**Films with (110) faces: calculated minimum direct gap and electron affinity**

We report the minimum direct gap and electron affinity of 16 films with (110) faces, calculated at the SCAN level with VASP. The calculations employ structures relaxed in advance with PBE.

```json
[
  {"crystal": "ZnBeSe2(110)", "crystal structure": "I-42d", "film": "9.7 Å", "minimum direct gap (eV)": 3.04, "electron affinity (eV)": 3.26},
  {"crystal": "InAs(110)", "crystal structure": "zinc blende", "film": "8.8 Å", "minimum direct gap (eV)": 0.97, "electron affinity (eV)": 4.13},
  {"crystal": "Ga5Bi2Sb3(110)", "crystal structure": "–", "film": "11 Å, Bi at the surface", "minimum direct gap (eV)": 0.46, "electron affinity (eV)": 4.00},
  {"crystal": "SiO2(110)", "crystal structure": "C222_1", "film": "13.2 Å", "minimum direct gap (eV)": 2.01, "electron affinity (eV)": 4.82},
  {"crystal": "GaAs(110)", "crystal structure": "zinc blende", "film": "12.2 Å", "minimum direct gap (eV)": 1.01, "electron affinity (eV)": 4.09},
  {"crystal": "PbS(110)", "crystal structure": "rock salt", "film": "4.2 Å", "minimum direct gap (eV)": 2.17, "electron affinity (eV)": 3.06},
  {"crystal": "SiGe(110)", "crystal structure": "zinc blende", "film": "9.9 Å, H-capped", "minimum direct gap (eV)": 1.38, "electron affinity (eV)": 3.38},
  {"crystal": "LaOF(110)", "crystal structure": "half-Heusler", "film": "10.2 Å", "minimum direct gap (eV)": 4.42, "electron affinity (eV)": 0.67},
  {"crystal": "CsKF2(110)", "crystal structure": "P4/mmm", "film": "11.7 Å", "minimum direct gap (eV)": 5.22, "electron affinity (eV)": 0.37},
  {"crystal": "LiBiI4(110)", "crystal structure": "Imma", "film": "12.5 Å", "minimum direct gap (eV)": 2.10, "electron affinity (eV)": 4.42},
  {"crystal": "PbSe(110)", "crystal structure": "rock salt", "film": "11.0 Å", "minimum direct gap (eV)": 0.34, "electron affinity (eV)": 4.40},
  {"crystal": "HgTe(110)", "crystal structure": "zinc blende", "film": "4.7 Å", "minimum direct gap (eV)": 1.26, "electron affinity (eV)": 3.91},
  {"crystal": "BP(110)", "crystal structure": "zinc blende", "film": "9.6 Å", "minimum direct gap (eV)": 1.78, "electron affinity (eV)": 5.06},
  {"crystal": "Ge(110)", "crystal structure": "diamond", "film": "18.3 Å, H-capped", "minimum direct gap (eV)": 0.48, "electron affinity (eV)": 4.04},
  {"crystal": "KAg3Se2(110)", "crystal structure": "C2/m", "film": "8.5 Å", "minimum direct gap (eV)": 2.35, "electron affinity (eV)": 3.03},
  {"crystal": "AlN(110)", "crystal structure": "zinc blende", "film": "9.3 Å", "minimum direct gap (eV)": 3.32, "electron affinity (eV)": 2.89}
]
```

- The minimum direct gap and the electron affinity broadly move in opposite directions: where the former is larger, the latter is usually smaller.
- Comparing SiO2(110) with Ga5Bi2Sb3(110) illustrates a departure from the trend. With a minimum direct gap of 2.01 eV against 0.46 eV, SiO2(110) might be expected to follow the pattern, yet its electron affinity of 4.82 eV is larger than the 4.00 eV found for Ga5Bi2Sb3(110).
- CsKF2(110) shows the largest minimum direct gap of the set (5.22 eV). At the other end lies PbSe(110), with 0.34 eV.